This data set contains 6 films that contain tantalum. For each, SIESTA 5.4.2 with AM05 provides the calculated minimum direct gap, ionisation energy and electron affinity. Before these calculations, we relax all crystal structures with PBEsol.

```
crystal           crystal structure    film  minimum direct gap (eV)  ionisation energy (eV)  electron affinity (eV)
Ba2TaBiO6(010)                 C2/m  12.1 Å                     2.74                    4.84                    2.13
YTaO4(010)                     P2/c  16.3 Å                     4.18                    7.38                    3.33
TaAlO4(010)                    Pbcn  11.3 Å                     3.28                    6.90                    3.67
TaNbO5(010)                      Cm   3.8 Å                     2.74                    6.44                    3.79
Li2TaNbO6(11-20)                R-3   7.7 Å                     2.72                    6.79                    4.10
TaNO(001)                    P2_1/c   7.7 Å                     1.83                    6.67                    4.85
```

The electron affinity ranges from 2.13 eV for Ba2TaBiO6(010) to 4.85 eV for TaNO(001). The minimum direct gap and the electron affinity tend to move in opposite directions: a larger minimum direct gap usually comes with a smaller electron affinity. Compare TaAlO4(010) with Ba2TaBiO6(010): TaAlO4(010) has a larger minimum direct gap (3.28 eV against 2.74 eV), and still its electron affinity is larger (3.67 eV against 2.13 eV). Nearly equal minimum direct gaps (2.74 eV for Ba2TaBiO6(010), 2.72 eV for Li2TaNbO6(11-20)) go with clearly different electron affinities (2.13 eV and 4.10 eV).